### Selected crystals of space group Cm: calculated effective hole mass, shear modulus and formation energy

Listed below are 7 crystals of space group Cm with their effective hole mass, shear modulus and formation energy. All values were computed with PBEsol using the unnamed plane-wave code.

```
crystal      hole mass (mₑ)  shear modulus (GPa)  formation energy (eV/atom)
Sc2AlGaN4             0.423                  139                       -1.33
GaBP2                 0.331                   86                       -0.30
Al3AsP2               0.305                   44                       -0.53
Al6As5P               0.251                   41                       -0.46
Al3InSb2AsP           0.166                   32                       -0.22
La2SiGeO7             1.493                   28                       -2.91
Mg4Zn2Te3S3           0.394                   17                       -0.88
```

A higher formation energy mostly goes with a smaller effective hole mass in these crystals. Counter to this, GaBP2 combines a higher formation energy than Al3AsP2 (-0.30 eV/atom against -0.53 eV/atom) with a larger effective hole mass (0.331 mₑ against 0.305 mₑ).

Mean formation energy: -0.38 eV/atom for the 4 crystals that contain phosphorus, -1.71 eV/atom for the rest. The formation energy is highest for Al3InSb2AsP and lowest for La2SiGeO7, at -0.22 eV/atom and -2.91 eV/atom respectively.